Here we collect 9 crystals that contain ruthenium and their Debye temperature and shear modulus. Every value was calculated with SevenNet-0, using SevenNet 0.13.0.

| crystal | elastic Debye temperature (K) | shear modulus (GPa) |
|---|---|---|
| Ir3RuO8 (R-3) | 450.3 | 93.95 |
| Ta2IrRuO8 (Cmmm) | 386.5 | 63.68 |
| Ba2TaRuO6 (Fm-3m) | 383.3 | 59.61 |
| NbAlRu2 (P4/mmm) | 323.6 | 50.27 |
| CoRu4Mo3 (C2) | 298.4 | 50.08 |
| IrRuSiGe (Pmn2_1) | 281.4 | 46.92 |
| Ti2PdRuGe4 (Pm) | 277.2 | 33.06 |
| CoNi2RuSi8 (R3m) | 245.0 | 15.13 |
| NiRuGe2 (P2_1) | 174.3 | 13.88 |

Sorted by Debye temperature, the crystals stand in exactly the same order as sorted by shear modulus, without exception. In terms of shear modulus, NiRuGe2 sits at the low end with 13.88 GPa and Ir3RuO8 at the high end with 93.95 GPa.